# Worked example: lattice parameter a, density and formation energy for crystals of space group P4/mcc that contain oxygen

This exercise uses calculated data for 9 crystals of space group P4/mcc that contain oxygen. The table gives lattice parameter a, density and formation energy, obtained with MACE-MPA-0 in MACE. Note on the mass column: it comes from the formula alone, not from the calculations.

| crystal | a (Å) | mean atomic mass (u) | density (g/cm³) | formation energy (eV/atom) |
|---|---|---|---|---|
| NbRuPb2O6 | 5.6788 | 70.4 | 8.8 | −1.6506 |
| Sr2HfTiO6 | 5.6563 | 49.8 | 6.3 | −3.4075 |
| NbO4 | 4.4986 | 31.4 | 4.7 | −1.1438 |
| Sr2HfRuO6 | 5.7069 | 55.1 | 6.9 | −2.7217 |
| Sr2TiSnO6 | 5.6366 | 43.8 | 5.6 | −2.8182 |
| Sr2HfSnO6 | 5.7578 | 56.8 | 6.8 | −2.9636 |
| Sr2TiIrO6 | 5.6011 | 51.1 | 6.8 | −2.5192 |
| Sr2ZrSnO6 | 5.7881 | 48.1 | 5.7 | −2.8834 |
| Sr2ZrHfO6 | 5.8128 | 54.1 | 6.3 | −3.4715 |

Look at the column for the lattice parameter a. Its largest entry, 5.8128 Å, is that of Sr2ZrHfO6. Its smallest entry, 4.4986 Å, is that of NbO4. The lattice parameter a and the formation energy are roughly opposed here. A larger lattice parameter a generally comes with a lower formation energy.

An example against the trend is NbRuPb2O6 compared with Sr2TiSnO6. With 5.6788 Å against 5.6366 Å, NbRuPb2O6 has the larger lattice parameter a. Its formation energy, however, is higher: −1.6506 eV/atom against −2.8182 eV/atom. We find the same kind of exception for Sr2HfRuO6 and Sr2HfTiO6. Here Sr2HfRuO6 has the larger lattice parameter a, 5.7069 Å compared with 5.6563 Å. Its formation energy should then follow the tendency. Instead, the formation energy of Sr2HfRuO6 is higher, at −2.7217 eV/atom compared with −3.4075 eV/atom for Sr2HfTiO6. Two crystals can match in the lattice parameter a and still differ in the formation energy. For NbRuPb2O6 and Sr2HfRuO6 the lattice parameters a are 5.6788 Å and 5.7069 Å. The formation energies are −1.6506 eV/atom and −2.7217 eV/atom.